The following table gives calculated values for 9 crystals of three elements: the elastic constant C33 and Poisson's ratio, obtained with MACE-MPA-0 in MACE.

```
crystal            C33 (GPa)  Poisson's ratio
CaZn5O6 (P3m1)        176.30           0.4329
CuPbO2 (P4/mmm)       127.73           0.3396
Ti2CuPt (P4mm)        216.60           0.3207
TiRu2W (P4/mmm)       496.36           0.3088
KMg9Co2 (P6/mmm)       22.20           0.2842
CoIrRu2 (P3m1)        504.53           0.2695
Co2RhMo (P4/mmm)      407.08           0.2684
LuTaN2 (P6_3/mmc)     622.59           0.2424
TiSi5N8 (R-3m)        630.56           0.2064
```

No crystal in the table has a Poisson's ratio above that of CaZn5O6, which is 0.4329, and none has one below that of TiSi5N8, which is 0.2064. There is a general trend in the table. When the elastic constant C33 is higher, the Poisson's ratio is in most cases lower. The trend does not hold for CaZn5O6 and KMg9Co2. Although CaZn5O6 has the higher elastic constant C33, 176.30 GPa compared with 22.20 GPa, its Poisson's ratio of 0.4329 is higher than that of KMg9Co2, 0.2842.